For 7 films with (100) faces, the table gives the work function and surface energy as calculated in the unnamed code at the PBE level.

```json
[
  {"crystal": "Cu2GeSe3(100)", "crystal structure": "Imm2", "film": "10.1 Å", "work function (eV)": 4.964, "surface energy (J/m²)": 0.3},
  {"crystal": "InSb(100)", "crystal structure": "I-4m2", "film": "14.9 Å", "work function (eV)": 4.318, "surface energy (J/m²)": 0.3},
  {"crystal": "GaBi(100)", "crystal structure": "P4/nmm", "film": "11.7 Å", "work function (eV)": 4.165, "surface energy (J/m²)": 0.4},
  {"crystal": "SrCu2O3(100)", "crystal structure": "Pmmn", "film": "9.9 Å", "work function (eV)": 4.364, "surface energy (J/m²)": 0.8},
  {"crystal": "TaMn(100)", "crystal structure": "Cmmm", "film": "9.6 Å", "work function (eV)": 3.615, "surface energy (J/m²)": 2.3},
  {"crystal": "TiNb3N4(100)", "crystal structure": "Imm2", "film": "4.4 Å", "work function (eV)": 3.775, "surface energy (J/m²)": 2.7},
  {"crystal": "NbMo5(100)", "crystal structure": "P2/m", "film": "11.0 Å", "work function (eV)": 3.900, "surface energy (J/m²)": 3.1}
]
```

There is a tendency for the work function to be smaller when the surface energy is higher. The tendency does not hold for NbMo5(100) and TaMn(100). Although NbMo5(100) has a higher surface energy (3.1 J/m² against 2.3 J/m²), its work function of 3.900 eV is larger than the 3.615 eV of TaMn(100).